Ionisation energy, electron affinity and minimum direct gap of films with (110) faces

The ionisation energy, electron affinity and minimum direct gap shown for these 13 films with (110) faces are calculated values, obtained with LDA in VASP. Before these calculations, the crystal structures were relaxed with PBE.

| crystal | crystal structure | film | ionisation energy (eV) | electron affinity (eV) | minimum direct gap (eV) |
|---|---|---|---|---|---|
| GaAs(110) | zinc blende | 16.3 Å | 5.1 | 4.54 | 0.55 |
| CdS(110) | zinc blende | 14.6 Å | 6.2 | 4.95 | 1.23 |
| GeO2(110) | rutile | 9.5 Å | 8.0 | 6.83 | 1.14 |
| BP(110) | – | 11 Å, P at the surface | 5.7 | 5.58 | 1.02 |
| GaP(110) | zinc blende | 5.8 Å | 5.6 | 5.20 | 0.82 |
| GaN(110) | zinc blende | 6.4 Å | 6.1 | 4.63 | 1.64 |
| InHO2(110) | Pmn2_1 | 13.6 Å | 6.9 | 5.66 | 1.31 |
| GeSe2(110) | I-42d | 12.8 Å | 6.3 | 4.93 | 1.39 |
| SnS(110) | Pnma | 3.8 Å | 5.5 | 4.55 | 1.06 |
| HfO2(110) | I4_1/amd | 5.7 Å | 7.1 | 3.41 | 3.68 |
| InSb(110) | zinc blende | 9.4 Å | 4.8 | 4.16 | 0.62 |
| Ca3BN3(110) | P4/mmm | 10.1 Å | 3.1 | 2.42 | 0.74 |
| HfSiO4(110) | F-43m | 5.9 Å | 8.0 | 3.64 | 4.39 |

As a rule, though not without exceptions, the minimum direct gap is larger where the ionisation energy is higher. One pair that goes against it is GeO2(110) and GaN(110). Although GeO2(110) has the higher ionisation energy, 8.0 eV compared with 6.1 eV, its minimum direct gap of 1.14 eV is smaller than the 1.64 eV of GaN(110). GaAs(110) and Ca3BN3(110) break the pattern as well. At 5.1 eV, GaAs(110) has the higher ionisation energy of the two, compared with 3.1 eV for Ca3BN3(110), and its minimum direct gap is nevertheless smaller, at 0.55 eV against 0.74 eV. No other crystal in the table reaches the minimum direct gap of HfSiO4(110), 4.39 eV, and none falls below that of GaAs(110), 0.55 eV. Splitting the table helps: the 4 entries that contain oxygen average 2.63 eV in minimum direct gap, the remaining ones 1.01 eV.